### Crystals of the CdI2 type: volume per atom, lattice parameter c and maximum zone-centre phonon frequency without LO shift

For 17 crystals of the CdI2 type we calculated the volume per atom, lattice parameter c and maximum zone-centre phonon frequency without LO shift with MACE-MPA-0, running MACE 0.3.16, and the results are summarised below.

```
crystal  volume per atom (Å³)   c (Å)  max. phonon at Γ, no LO shift (cm⁻¹)
Ta2C                     13.8  4.8928                                   574
Co2Pd                    12.7  6.2787                                   251
PtTe2                    26.1  5.4499                                   160
CoNi2                    11.0  6.1125                                   246
MgSi2                    19.1  4.8214                                   384
Ta2Nb                    18.8  7.7402                                   161
Nb2C                     14.1  4.9030                                   550
BaGe2                    28.7  5.1635                                   170
Hf2N                     15.6  5.1821                                   451
FeNi2                    11.3  6.2103                                   260
Ni2Rh                    12.3  6.2175                                   261
BaSi2                    25.7  5.2508                                   346
LiSi2                    18.9  4.6167                                   427
W2C                      12.6  4.6677                                   484
NbRe2                    16.6  7.2444                                   147
V2C                      10.9  4.4718                                   558
Co2Rh                    12.4  6.2474                                   247
```

- The highest maximum zone-centre phonon frequency without LO shift belongs to Ta2C (574 cm⁻¹), the lowest maximum zone-centre phonon frequency without LO shift to NbRe2 (147 cm⁻¹).
- On the whole, the lattice parameter c is smaller where the maximum zone-centre phonon frequency without LO shift is higher.
- Not every pair fits. Co2Pd has a maximum zone-centre phonon frequency without LO shift of 251 cm⁻¹ and PtTe2 one of 160 cm⁻¹, yet the lattice parameter c of Co2Pd (6.2787 Å) is larger than that of PtTe2 (5.4499 Å).